Computed mean nearest-neighbour distance and energy above the bulk of selected single layers that contain sulfur

Calculations with PBE+D3(BJ) in GPAW provided the mean nearest-neighbour distance and energy above the bulk of the 7 single layers that contain sulfur in the table.

```
crystal      mean nearest-neighbour distance (Å)  energy above the bulk (J/m²)
Ga2SeS                                     2.420                         0.297
GaIn2Se2S                                  2.526                         0.299
SiSeS                                      2.376                         0.367
Hf3Te2Se2S2                                2.632                         0.382
ZrTiSe2S2                                  2.499                         0.482
WMo3Se7S                                   2.497                         0.557
ZrPbS2F2                                   2.423                         0.687
```

The highest energy above the bulk in the table is found for ZrPbS2F2, with 0.687 J/m². The lowest energy above the bulk is that of Ga2SeS, with 0.297 J/m². In this set of crystals, the mean nearest-neighbour distance does not follow the energy above the bulk in any clear way.